# A table of Grüneisen parameter and density for elemental crystals

The table below lists the Grüneisen parameter and density of 11 elemental crystals, all calculated with PET-OMAD-S in UPET.

| crystal | Grüneisen parameter at 300 K | density (g/cm³) |
|---|---|---|
| Re (fcc) | 3.27 | 21.17 |
| Pd (P6_3/mmc) | 2.52 | 12.13 |
| Ti (P6/mmm) | 1.83 | 4.83 |
| In (Cmce) | 1.73 | 6.78 |
| Nb (bcc) | 1.61 | 8.79 |
| Ca (fcc) | 1.12 | 1.64 |
| Zr (hcp) | 0.98 | 6.75 |
| Ge (P4_32_12) | 0.98 | 5.96 |
| Li (bcc) | 0.84 | 0.57 |
| Ba (hcp) | 0.62 | 3.91 |
| Si (Cmcm) | 0.17 | 2.16 |

The Grüneisen parameter is largest for Re, at 3.27, and smallest for Si, at 0.17. There is a general tendency for the density to be higher in crystals whose Grüneisen parameter is larger, even if not every pair follows it.

A case that runs against it is Ti, whose Grüneisen parameter of 1.83 exceeds the 1.61 of Nb, while its density of 4.83 g/cm³ is lower than the value for Nb, 8.79 g/cm³. Once more the tendency fails for Ca and Ba. Of the two, Ca shows the larger Grüneisen parameter, 1.12 against 0.62, but Ca's density of 1.64 g/cm³ is lower than the value of 3.91 g/cm³ obtained for Ba.